In ABINIT, we ran PBE calculations on 7 crystals of space group P-3m1. The table holds the resulting density of states near the Fermi level and formation energy. The mean atomic mass in the table is not a result of the calculations. It follows directly from the chemical formula.

| crystal | DOS within 0.2 eV of the Fermi level (states/eV per atom) | mean atomic mass (u) | formation energy (eV/atom) |
|---|---|---|---|
| Al3Pt2 | 0.177 | 94.2 | -0.9923 |
| Ga3Pt2 | 0.231 | 119.9 | -0.5869 |
| YAl2Ge2 | 0.311 | 57.6 | -0.4211 |
| RuMo | 0.928 | 98.5 | 0.1183 |
| Rb4CoAuC4 | 0.465 | 64.6 | 0.1777 |
| MgAu2C2 | 0.544 | 88.5 | 1.1923 |
| MgTl2C2 | 0.377 | 91.4 | 1.2715 |

Crystals with a higher density of states near the Fermi level tend to have a higher formation energy as well. One exception is RuMo, whose density of states near the Fermi level of 0.928 states/eV per atom is higher than the 0.377 states/eV per atom of MgTl2C2, whilst its formation energy, 0.1183 eV/atom, is lower than 1.2715 eV/atom. The highest formation energy in the table belongs to MgTl2C2 and the lowest formation energy to Al3Pt2.